**Computed maximum atomic spin moments of crystals of space group R-3**

We calculated maximum atomic spin moments for 13 crystals of space group R-3. The method was r2SCAN. The program was VASP. The results are listed below. Before these calculations, all structures had been relaxed with PBE+U. The mean atomic mass is derived from the formula, not from the calculations.

| crystal | mean atomic mass (u) | max. spin moment of an atom (μB) |
|---|---|---|
| Co7SnO12 | 36 | 1.73 |
| ZrFeO3 | 39 | 3.67 |
| Mn4ZnFe3O12 | 32 | 4.64 |
| Na6Cr6NiO14 | 27 | 2.71 |
| K6Mn7O14 | 31 | 3.81 |
| La2MgVO6 | 45 | 0.95 |
| Mn4Co3PbO12 | 40 | 3.81 |
| Fe3TeO6 | 39 | 3.66 |
| KV4Co3O12 | 31 | 2.55 |
| CoNiCu2F6 | 36 | 2.57 |
| Cr8TlO13 | 38 | 2.83 |
| V4Mn3CuO12 | 31 | 4.00 |
| Ti3CoO7 | 29 | 2.65 |

The maximum atomic spin moments and the mean atomic masses in this table are not clearly related.